Calculated density, mean nearest-neighbour distance and formation energy for crystals of four elements

Here are 10 crystals of four elements. For each one the table gives the density, mean nearest-neighbour distance and formation energy. These are calculated values, from SevenNet-l3i5 runs in SevenNet.

| crystal | structure | density (g/cm³) | mean nearest-neighbour distance (Å) | formation energy (eV/atom) |
|---|---|---|---|---|
| Cu2Pt2TeS3 | I4/mmm | 9.038 | 2.516 | 0.03 |
| CuAuPtSn | F-43m | 14.002 | 2.807 | -0.13 |
| Cd4TeSeS2 | P3m1 | 5.069 | 2.623 | -0.57 |
| Al6CoNi3Ru2 | Cmmm | 6.602 | 2.515 | -0.70 |
| Al4Co2NiPt | P4/mmm | 7.966 | 2.492 | -0.74 |
| Sc3GaIn2N6 | C2/m | 6.095 | 2.225 | -0.85 |
| KAs4ClO6 | P6/mmm | 3.482 | 2.093 | -1.35 |
| Hf2Ti2VN5 | Imm2 | 9.191 | 2.144 | -1.61 |
| Hf2TaGeO8 | Pmm2 | 9.033 | 2.003 | -2.72 |
| SrTi2PbO6 | Amm2 | 6.372 | 2.024 | -2.72 |

Sorting by density does not sort by mean nearest-neighbour distance. In this set they seem unrelated. Of all the crystals here, CuAuPtSn has the highest density: 14.002 g/cm³. At the other end sits KAs4ClO6, with 3.482 g/cm³. Bear in mind that some of these crystals exist only on paper. Calculations of this kind cannot show which ones can be made.